# Films that contain phosphorus compared by electron affinity, surface energy, ionisation energy and band gap

PBEsol calculations in VASP gave the electron affinity, surface energy, ionisation energy and band gap listed here for 9 films that contain phosphorus.

| crystal | crystal structure | film | electron affinity (eV) | surface energy (J/m²) | ionisation energy (eV) | band gap (eV) |
|---|---|---|---|---|---|---|
| GaAlP2(11-20) | R3m | 11.6 Å | 4.46 | 0.937 | 5.53 | 1.072 |
| Al2AsP(11-20) | P3m1 | 11.9 Å | 3.98 | 0.795 | 5.51 | 1.534 |
| In2PN(11-20) | R3m | 3.8 Å | 3.95 | 0.517 | 5.43 | 1.472 |
| AlGa2In2P5(010) | Cm | 5.9 Å | 4.92 | 0.844 | 5.40 | 0.481 |
| GaInAsP(11-20) | R3m | 4.1 Å | 3.70 | 0.476 | 5.37 | 1.675 |
| In3As2P(11-20) | P3m1 | 4.3 Å | 3.63 | 0.480 | 5.19 | 1.566 |
| GaInBP3(11-20) | P3m1 | 7.5 Å | 4.27 | 0.415 | 5.14 | 0.872 |
| ZnP2(001) | P4_32_12 | 18.4 Å | 3.64 | 0.600 | 5.00 | 1.356 |
| AlIn2SbP2(010) | Imm2 | 10.6 Å | 4.30 | 0.654 | 4.64 | 0.336 |

At the extremes of electron affinity stand AlGa2In2P5(010) with 4.92 eV and In3As2P(11-20) with 3.63 eV. Crystals with a larger electron affinity mostly have a smaller band gap. Compare Al2AsP(11-20) and ZnP2(001): the electron affinity is 3.98 eV against 3.64 eV, so larger for Al2AsP(11-20), but the band gap of Al2AsP(11-20), 1.534 eV, is larger than the 1.356 eV of ZnP2(001). The electron affinity hardly separates GaInBP3(11-20) (4.27 eV) from AlIn2SbP2(010) (4.30 eV), but the band gap does: 0.872 eV against 0.336 eV.